For 7 crystals of space group Imm2 I calculated the volume per atom and band gap with PBE+D3, using GPAW. The results are in the table.

| crystal | volume per atom (Å³) | band gap (eV) |
|---|---|---|
| AlIn2SbAs2 | 28.9 | 0.0 |
| Ga3Sb2As | 27.3 | 0.0 |
| Al2GaAs3 | 23.3 | 1.3 |
| Ga3As2P | 22.6 | 0.7 |
| Al2GaAsP2 | 21.5 | 1.5 |
| AlGa4P5 | 20.9 | 1.6 |
| Al2GaP3 | 20.7 | 1.6 |

Of all entries, AlIn2SbAs2 comes out with the largest volume per atom (28.9 Å³). The smallest volume per atom is that of Al2GaP3, at 20.7 Å³. Sorting by volume per atom roughly reverses the order by band gap, since larger volumes per atom tend to come with smaller band gaps.

I note Al2GaAs3 against Ga3As2P as an exception: the volume per atom is 23.3 Å³ vs. 22.6 Å³, so the volume per atom of Al2GaAs3 is larger, while its band gap, 1.3 eV, is larger than the 0.7 eV I get for Ga3As2P. I split the table: the 4 crystals that contain phosphorus average 21.4 Å³ in volume per atom, the remaining ones 26.5 Å³.